**A table of crystals that contain tantalum with their density, density of states near the Fermi level and mean nearest-neighbour distance**

Calculations with HSE06 in the unnamed plane-wave code supply the density, density of states near the Fermi level and mean nearest-neighbour distance of 8 crystals that contain tantalum, and these values make up the table below.

| crystal | density (g/cm³) | DOS within 0.2 eV of the Fermi level (states/eV per atom) | mean nearest-neighbour distance (Å) |
|---|---|---|---|
| Ta2WCN2 (Pm) | 14.5 | 0.09 | 2.07 |
| Ta2N (P-31m) | 15.8 | 0.26 | 2.14 |
| HfTaVC3 (Imm2) | 11.5 | 0.30 | 2.18 |
| ZrTa3C4 (Cmmm) | 12.4 | 0.24 | 2.23 |
| Ta2Co (I4/mcm) | 15.3 | 0.65 | 2.56 |
| TaCu5 (C2/m) | 10.6 | 0.31 | 2.56 |
| ZrTa2MoSi2 (Fmm2) | 10.3 | 0.44 | 2.61 |
| Ta3W (Fm-3m) | 17.4 | 0.86 | 2.83 |

Among these crystals, Ta3W has the largest mean nearest-neighbour distance and Ta2WCN2 the smallest. A general tendency may be observed here: the larger the mean nearest-neighbour distance, the higher, as a rule, the density of states near the Fermi level. One exception is ZrTa3C4. Its mean nearest-neighbour distance of 2.23 Å exceeds the 2.14 Å of Ta2N, while its density of states near the Fermi level, at 0.24 states/eV per atom, is lower than that of Ta2N, at 0.26 states/eV per atom. Calculations such as these cannot tell us whether every crystal listed can actually be made, and some are known only on paper.